### Table of minimum direct gap and electron affinity for films that contain antimony

For 13 films that contain antimony, the table reports the minimum direct gap and electron affinity as calculated with PBE in SIESTA 5.4.2. A separate method, PBEsol, supplies the relaxed crystal structures used here.

| crystal | crystal structure | film | minimum direct gap (eV) | electron affinity (eV) |
|---|---|---|---|---|
| AlIn4Sb2P3(010) | R3m | 6.4 Å | 0.5 | 4.5 |
| GaIn2Sb3(11-20) | P3m1 | 6.8 Å | 0.6 | 4.3 |
| GaSb(110) | zinc blende | 13.0 Å | 0.8 | 3.8 |
| GaInSb2(11-20) | R3m | 8.9 Å | 1.0 | 3.7 |
| In3SbAsP(11-20) | P3m1 | 8.7 Å | 1.1 | 3.7 |
| Ga2SbAs(11-20) | R3m | 8.3 Å | 1.1 | 3.7 |
| Ga3In2SbAs4(010) | Cm | 8.4 Å | 1.2 | 3.7 |
| Ga3Sb2As(11-20) | P3m1 | 4.2 Å | 1.5 | 3.6 |
| AlGa2Sb2P(11-20) | P3m1 | 4.2 Å | 1.6 | 3.5 |
| Ga3SbAs2(100) | Imm2 | 4.1 Å | 1.6 | 3.5 |
| In2SbP(11-20) | R3m | 4.4 Å | 1.8 | 3.3 |
| CaMg2Sb2(0001) | P-3m1 | 14.9 Å | 1.8 | 2.4 |
| KNa2SbS4(001) | I-42m | 3.9 Å | 2.5 | 3.5 |

Crystals with a larger electron affinity tend to have a smaller minimum direct gap, though not in every case. KNa2SbS4(001) runs against this trend. Its electron affinity is larger than that of In2SbP(11-20) (3.5 eV against 3.3 eV), yet its minimum direct gap is larger (2.5 eV against 1.8 eV). Averaged over the 6 crystals that contain indium, the electron affinity is 3.9 eV. The remaining crystals average 3.4 eV.